For 12 crystals that contain mercury, the volume per atom and density were calculated with PBE using the unnamed code, and the results are collected in the table below. The mean atomic mass is not a calculated result but follows directly from the chemical formula.

```
crystal,volume per atom (Å³),density (g/cm³),mean atomic mass (u)
HgW (rock salt),20.7,15.4,192.2
HgTe (I-4m2),29.0,9.4,164.1
Hg2O (C2),22.5,10.3,139.1
HgPd2 (P6/mmm),17.4,13.1,137.8
TiHg2 (fluorite),23.1,10.7,149.7
Cd2HgSe3 (C2),27.2,6.7,110.4
Na4BeHg2 (P3m1),26.5,4.5,71.7
HgH (WC type),14.7,11.4,100.8
Hg2O (P-6m2),24.3,9.5,139.1
HgS2 (C2/m),27.6,5.3,88.2
HgOs3 (Cu3Au type),15.7,20.4,192.8
Be2Hg (I4_1/amd),18.8,6.4,72.9
```

At 29.0 Å³, the volume per atom of HgTe exceeds that of every other entry, and at 14.7 Å³, the volume per atom of HgH is below all the rest. As a rule, though not without exceptions, the crystals with a higher density are those with a smaller volume per atom. HgTe and Na4BeHg2 illustrate an exception: the density of HgTe (9.4 g/cm³) is higher than that of Na4BeHg2 (4.5 g/cm³), but the volume per atom of HgTe (29.0 Å³) is larger than that of Na4BeHg2 (26.5 Å³). The denser crystal is HgTe, even though its volume per atom is larger than that of Na4BeHg2. This is because its atoms are heavier on average (164.1 u, compared with 71.7 u).